# Crystals that contain molybdenum compared by formation energy and volume per atom

This entry covers 8 crystals that contain molybdenum. Their formation energy and volume per atom were calculated with PBE, using CP2K 2026.2. The mean atomic mass needs no calculation. The formula fixes it.

| crystal | mean atomic mass (u) | formation energy (eV/atom) | volume per atom (Å³) |
|---|---|---|---|
| TiMoSi2 (R-3m) | 50 | -0.1342 | 16.0 |
| ZrTaMoSi6 (P2) | 60 | -0.4910 | 14.9 |
| NbWMoSi6 (Imm2) | 60 | -0.4009 | 14.0 |
| VMo3N2 (C2/m) | 61 | -0.4695 | 11.9 |
| W2Mo2Si7Ge (Pm) | 69 | -0.3603 | 13.9 |
| Hf2Nb2MoN5 (I4mm) | 71 | -1.2198 | 11.1 |
| NiMo2 (fluorite) | 84 | 0.6880 | 15.9 |
| TaWMoAs2P (Cm) | 107 | -0.3247 | 16.3 |

The largest volume per atom here is 16.3 Å³, for TaWMoAs2P. The smallest is 11.1 Å³, for Hf2Nb2MoN5. Sorting by volume per atom roughly sorts by formation energy in the same direction. The match is not exact. ZrTaMoSi6 and W2Mo2Si7Ge do not fit the tendency. The volume per atom is 14.9 Å³ for ZrTaMoSi6 and 13.9 Å³ for W2Mo2Si7Ge. The formation energy is -0.4910 eV/atom for ZrTaMoSi6 and -0.3603 eV/atom for W2Mo2Si7Ge, so the formation energy of ZrTaMoSi6 is lower. Likewise, TaWMoAs2P has a larger volume per atom than NiMo2, at 16.3 Å³ compared with 15.9 Å³. Its formation energy of -0.3247 eV/atom is nevertheless lower than the 0.6880 eV/atom of NiMo2. TiMoSi2 and NiMo2 match closely in volume per atom (16.0 Å³, 15.9 Å³). Their formation energy values of -0.1342 eV/atom and 0.6880 eV/atom do not. Densities from PBE are usually slightly low. This follows from volumes that are slightly larger than measured. These results do not settle whether each crystal can be made. Some are purely theoretical.